### Point defects in crystals that contain nickel and their defect formation energy and maximum shift of a host atom

Below are 15 point defects in crystals that contain nickel. We calculated their defect formation energy and maximum shift of a host atom with MACE-MPA-0, using MACE 0.3.16.

```
crystal	crystal structure	defect	defect formation energy (eV)	max. shift of a host atom (Å)
Co3NiSi8	Cmmm	Si interstitial, cell of 25 atoms	3.2	1.9
Cs2CoNiCl6	P-3m1	Cs interstitial, cell of 31 atoms	-0.2	1.1
NbNiGe2	P4/nmm	Nb interstitial, cell of 33 atoms	3.3	0.6
ZrNi2	cubic Laves	Ni-on-Zr antisite, cell of 24 atoms	-1.4	0.3
Ni3PtSi4	Pm	C interstitial, cell of 33 atoms	2.4	0.2
Zn2Ni2SbAs	P4mm	Sb-on-As antisite, cell of 24 atoms	-0.1	0.1
NiPtSi2	P4mm	Pt vacancy, cell of 31 atoms	1.8	0.1
Ti2NiPtSi2	Pmn2_1	Ni-on-Si antisite (next to 1 Ni, 3 Pt and 5 Ti), cell of 24 atoms	1.7	0.1
Sc2Ni2SnTe	R3m	H interstitial, cell of 25 atoms	0.1	0.1
AlNi	R-3m	Ni-on-Al antisite, +1.6% biaxial strain in the (0001) plane, cell of 32 atoms	1.2	0.1
HfNiSi	I-4m2	Ni interstitial, −0.75% biaxial strain in the (001) plane, cell of 25 atoms	0.0	0.1
Al4NiPt3	R3	Al vacancy (next to 6 Al, 2 Ni and 5 Pt), −0.5% biaxial strain in the (0001) plane, cell of 31 atoms	2.3	0.1
CoNiPt2	Cmmm	Pt vacancy (site 1 of 2), cell of 31 atoms	1.8	0.1
CoNiSi4	Pmmn	Co-on-Ni antisite, cell of 24 atoms	-0.4	0.0
Al4NiRhRu2	Pmm2	Ni-on-Al antisite (next to 6 Al, 2 Rh and 6 Ru), cell of 32 atoms	2.2	0.0
```

The defect formation energy does not tell you much about the maximum shift of a host atom here. We see no clear trend. The Ni-on-Zr antisite in ZrNi2 has the lowest defect formation energy of all entries. The Nb interstitial in NbNiGe2 has the highest defect formation energy. We treat neutral defects only. The energies assume exchange of atoms with the pure elements.